### Computed maximum shift of a host atom and outward shift of the neighbours across point defects in crystals that contain indium

Here we collect 16 point defects in crystals that contain indium and their maximum shift of a host atom and outward shift of the neighbours. Every value was calculated with MACE-MPA-0+D3(BJ), using MACE.

| crystal | crystal structure | defect | max. shift of a host atom (Å) | mean outward shift of neighbours (Å) |
|---|---|---|---|---|
| Sc3InN4 | I4/mmm | Sc-on-In antisite, cell of 32 atoms | 0.05 | −0.052 |
| YScAlInN4 | P2/m | Sc vacancy, cell of 31 atoms | 0.12 | 0.108 |
| LiInO2 | P4/nmm | Li-on-In antisite, +1.5% biaxial strain in the (001) plane, cell of 32 atoms | 0.13 | −0.018 |
| Al2In3As5 | R3m | In-on-Al antisite (site 1 of 2), cell of 40 atoms | 0.17 | 0.138 |
| Sc3AlInN5 | Imm2 | Sc vacancy (site 1 of 3), cell of 29 atoms | 0.19 | 0.148 |
| In2CuAgSe4 | I-4 | Ag vacancy, cell of 31 atoms | 0.25 | −0.250 |
| ScInO3 | R32 | O vacancy (site 1 of 2), cell of 39 atoms | 0.28 | −0.049 |
| InSbTeSe2 | R3m | Se-on-Sb antisite, cell of 35 atoms | 0.34 | 0.040 |
| GaInAs2 | P-4m2 | In vacancy, cell of 31 atoms | 0.40 | −0.385 |
| In8Se5S3 | Pm | S vacancy (site 3 of 3), cell of 31 atoms | 0.41 | −0.264 |
| Al3Ga2InAs6 | Pm | As vacancy (site 5 of 6), cell of 23 atoms | 0.63 | −0.413 |
| In5Sb2P3 | Cm | In vacancy (site 4 of 5), cell of 29 atoms | 0.64 | −0.331 |
| Al2InP3 | Imm2 | P vacancy (next to 3 Al and 1 In), cell of 29 atoms | 0.76 | −0.282 |
| Al2InAs2P | Imm2 | As vacancy, cell of 29 atoms | 0.78 | −0.357 |
| GaIn3Se4 | P3m1 | Ga vacancy, cell of 31 atoms | 1.28 | −0.543 |
| InTe | R3m | In vacancy (site 1 of 2), +1.2% biaxial strain in the (0001) plane, cell of 27 atoms | 1.29 | −0.703 |

The Sc vacancy in Sc3AlInN5 comes out with the largest outward shift of the neighbours, at 0.148 Å, while the In vacancy in InTe has the smallest outward shift of the neighbours, at −0.703 Å. On the whole, the maximum shift of a host atom and the outward shift of the neighbours move in opposite directions: a larger maximum shift of a host atom tends to come with a smaller outward shift of the neighbours. The Sc vacancy in Sc3AlInN5 and the Sc-on-In antisite in Sc3InN4 go the other way. Although the maximum shift of a host atom of the Sc vacancy in Sc3AlInN5 (0.19 Å) is larger than that of the Sc-on-In antisite in Sc3InN4 (0.05 Å), the outward shift of the neighbours of the Sc vacancy in Sc3AlInN5 (0.148 Å) is larger than that of the Sc-on-In antisite in Sc3InN4 (−0.052 Å). We see this again for the P vacancy in Al2InP3 compared with the In vacancy in GaInAs2: the maximum shift of a host atom is 0.76 Å for the P vacancy in Al2InP3 and 0.40 Å for the In vacancy in GaInAs2, so the P vacancy in Al2InP3 has the larger maximum shift of a host atom, but the outward shift of the neighbours of the P vacancy in Al2InP3 is larger at −0.282 Å versus −0.385 Å. The mean outward shift of the neighbours is 0.068 Å for the 3 crystals that contain nitrogen and −0.263 Å for all other crystals in the table.